## Calculated values of band gaps for a set of crystals that contain chlorine

For this table we calculated the band gaps of 11 crystals that contain chlorine, using PBE as implemented in FLEUR. We started from structures that had been relaxed with PBEsol. Mean atomic masses are taken from the formulas and are not part of the calculated output.

```
crystal            band gap (eV)  mean atomic mass (u)
LiCl (wurtzite)             6.06                  21.2
Na6ICl5 (Cmmm)              4.61                  36.8
CaSnPbCl6 (P312)            2.93                  64.3
Mg2NCl (R-3m)               2.46                  24.5
PbBiClO2 (Cmcm)             2.02                  96.7
AgCl (CsCl type)            0.62                  71.7
Au3BrCl2 (I4/mmm)           0.00                 123.6
NiAgAsCl (R3m)              0.00                  69.2
K6NCl3 (Fm-3m)              0.00                  35.5
HgCl (I4_1/amd)             0.00                 118.0
CdSnSbCl (Amm2)             0.00                  97.1
```

Crystals with a higher mean atomic mass tend to have a smaller band gap, though not in every case. One exception is PbBiClO2. Its mean atomic mass is higher than that of K6NCl3 (96.7 u against 35.5 u), yet its band gap is larger (2.02 eV against 0.00 eV). Na6ICl5 likewise does not follow the tendency when set against Mg2NCl. With 36.8 u, its mean atomic mass is higher than the 24.5 u of Mg2NCl, while its band gap is larger, at 4.61 eV compared with 2.46 eV.